## Computed longitudinal speed of sound and minimum optical phonon frequency for crystals that contain nickel

For 13 crystals that contain nickel, the table gives the longitudinal speed of sound and minimum optical phonon frequency obtained from PET-OMat-S calculations in UPET.

| crystal | structure | longitudinal speed of sound (km/s) | min. optical phonon at Γ (cm⁻¹) |
|---|---|---|---|
| Ni2AgAu | C2/m | 4.147 | 106 |
| FeNi2Pt | Pmmm | 4.885 | 113 |
| NiPdBi2 | P-3m1 | 3.386 | 86 |
| CoNi2Sn6 | I4/mmm | 3.817 | 53 |
| Fe2NiPt5 | I4/mmm | 4.114 | 58 |
| VCoNiSi3 | R3m | 6.898 | 79 |
| Ni4SiGe3 | P2_1/m | 5.325 | 74 |
| Fe2Ni2Pt | I4mm | 5.157 | 93 |
| MnFeNi6 | Fm-3m | 5.986 | 132 |
| AlNiPt | I4mm | 4.753 | 126 |
| Al4NiCu3 | Pmmm | 5.410 | 21 |
| Al3NiCuRu | Amm2 | 5.733 | 99 |
| Ti4Co4NiRu | P4/mmm | 6.011 | 66 |

The minimum optical phonon frequency ranges from 21 cm⁻¹ for Al4NiCu3 to 132 cm⁻¹ for MnFeNi6. For these crystals, knowing the minimum optical phonon frequency says little about the longitudinal speed of sound.